# Crystals of space group C2: band gap, bulk modulus and longitudinal speed of sound

Below are band gap, bulk modulus and longitudinal speed of sound for 10 crystals of space group C2. They come from calculations with PBEsol, carried out in the unnamed plane-wave code.

| crystal | band gap (eV) | bulk modulus (GPa) | longitudinal speed of sound (km/s) |
|---|---|---|---|
| Si2GeSnO8 | 3.4 | 14 | 3.567 |
| Cd2Ge2As3P | 0.0 | 63 | 4.404 |
| Al2Cu2SeS3 | 1.5 | 86 | 5.796 |
| AlPSe2S2 | 1.5 | 23 | 3.603 |
| Cd2As3P | 0.4 | 46 | 3.684 |
| Li2Al2Te3Se | 2.3 | 32 | 3.548 |
| Ga3AsP2O12 | 3.8 | 36 | 4.299 |
| Cd2SiGeAs2P2 | 0.7 | 70 | 4.872 |
| Zn2Cd2Te3Se | 0.8 | 48 | 3.566 |
| AlGaCu2Te2Se2 | 0.4 | 63 | 4.259 |

There is a tendency for bulk modulus and longitudinal speed of sound to go up together, with some exceptions. Li2Al2Te3Se and Si2GeSnO8 go against this tendency. Li2Al2Te3Se has the higher bulk modulus (32 GPa against 14 GPa), yet its longitudinal speed of sound is lower (3.548 km/s against 3.567 km/s). A further exception is Zn2Cd2Te3Se compared with AlPSe2S2. Although Zn2Cd2Te3Se has a higher bulk modulus (48 GPa versus 23 GPa), its longitudinal speed of sound of 3.566 km/s is lower than the 3.603 km/s found for AlPSe2S2.